**Calculated surface energy, band gap, density of states near the Fermi level and work function for films with (100) faces**

Calculated data: surface energy, band gap, density of states near the Fermi level and work function of 13 films with (100) faces. Method: r2SCAN. Program: GPAW 26.7.0.

| crystal | crystal structure | film | surface energy (J/m²) | band gap (eV) | DOS within 0.2 eV of the Fermi level (states/eV per atom) | work function (eV) |
|---|---|---|---|---|---|---|
| LaPd2Sb2(100) | P4/nmm | 7.0 Å | 0.8 | 0.00 | 0.49 | 4.1 |
| NiPtSi2(100) | Pmn2_1 | 7.0 Å | 1.7 | 0.00 | 0.40 | 4.9 |
| NbO2(100) | C2/m | 6.1 Å | 1.5 | 0.00 | 0.52 | 2.7 |
| Au4IN(100) | I-4m2 | 14.4 Å | 0.5 | 0.00 | 0.10 | 4.3 |
| CoNiSi4(100) | Pmmn | 7.5 Å | 1.7 | 0.00 | 0.40 | 5.1 |
| VO2(100) | P4_2/mnm | 9.1 Å | 0.7 | 0.00 | 0.36 | 5.9 |
| Ti3MoN2(100) | Imm2 | 4.1 Å | 1.9 | 0.00 | 0.80 | 3.4 |
| HfTiSi3Ge(100) | C2 | 6.5 Å | 1.7 | 0.00 | 0.52 | 4.2 |
| Pd4S(100) | P-42_1c | 5.1 Å | 1.0 | 0.00 | 1.00 | 5.1 |
| Ba2Bi(100) | I4/mmm | 5.2 Å | 0.3 | 0.00 | 1.36 | 2.0 |
| In3AsP2(100) | I4/mmm | 5.9 Å | 0.8 | 0.00 | 0.71 | 4.8 |
| NbAl3(100) | I4/mmm | 9.6 Å | 2.2 | 0.00 | 0.41 | 4.4 |
| Ti2NiIrSi2(100) | Pmn2_1 | 7.4 Å | 2.6 | 0.00 | 0.72 | 4.6 |

Sorting by density of states near the Fermi level does not put the surface energy in any clear order. Mean surface energy: 2.1 J/m² for the 3 crystals that contain titanium, 1.1 J/m² for the rest.